For 16 crystals that contain scandium, the table gives the effective hole mass and minimum direct gap, as calculated with PBEsol in VASP.

| crystal | hole mass (mₑ) | minimum direct gap (eV) |
|---|---|---|
| ScAl2GaSe6 (R3) | 0.779 | 0.9 |
| ScAl2BiO6 (R32) | 1.202 | 2.5 |
| Y2Sc5InN8 (C222) | 0.362 | 0.4 |
| CsKScAgCl6 (P4/nmm) | 0.837 | 3.1 |
| Y2Sc2Al3N7 (Cm) | 0.467 | 1.4 |
| ScBiSeO2 (I4mm) | 0.456 | 2.0 |
| ScSbSe3 (R3m) | 0.408 | 0.8 |
| YScAl2N4 (Pmm2) | 0.421 | 0.8 |
| ScBi3O6 (P3m1) | 0.681 | 1.6 |
| CaLuScTe2Se2 (P2/m) | 0.251 | 0.4 |
| ScAlN2 (I4_1/amd) | 0.434 | 0.9 |
| LaScSe3 (Pnma) | 0.324 | 1.2 |
| YSc2AlN4 (I-4m2) | 0.317 | 0.3 |
| ScGaO3 (C2/c) | 2.440 | 2.9 |
| CaScGaC2 (P-4m2) | 0.702 | 0.6 |
| Na2ScInF6 (Fm-3m) | 0.926 | 2.4 |

Minimum direct gap: maximum 3.1 eV (CsKScAgCl6), minimum 0.3 eV (YSc2AlN4). The effective hole mass tends to be larger where the minimum direct gap is larger.

An exception: the minimum direct gap of LaScSe3 is larger than that of CaScGaC2 (1.2 eV against 0.6 eV), but its effective hole mass is smaller (0.324 mₑ against 0.702 mₑ). Average minimum direct gap of the 4 crystals that contain oxygen: 2.2 eV. Of the others: 1.1 eV.

Some of these crystals exist only on paper, and calculations of this kind do not show which of them can be made.